Calculated formation energy and mean nearest-neighbour distance for crystals of space group Fd-3m

Listed below are the formation energy and mean nearest-neighbour distance of 6 crystals of space group Fd-3m. The values were calculated with SevenNet at the SevenNet-0+D3(BJ) level.

| crystal | formation energy (eV/atom) | mean nearest-neighbour distance (Å) |
|---|---|---|
| TiO2 | −2.9241 | 1.82 |
| Y2Zr2O7 | −3.5079 | 2.15 |
| BaSrF4 | −3.9454 | 2.58 |
| La2Zr2O7 | −3.5613 | 2.18 |
| In2Si2O7 | −2.2673 | 1.88 |
| In2Ge2O7 | −1.7440 | 1.96 |

- Among the crystals listed, In2Ge2O7 exhibits the highest formation energy, at −1.7440 eV/atom, while BaSrF4 exhibits the lowest, at −3.9454 eV/atom.
- As a general tendency, crystals whose formation energy is higher have a smaller mean nearest-neighbour distance.
- An exception is provided by In2Ge2O7 and TiO2: In2Ge2O7 has the higher formation energy (−1.7440 eV/atom against −2.9241 eV/atom), yet its mean nearest-neighbour distance is larger (1.96 Å against 1.82 Å).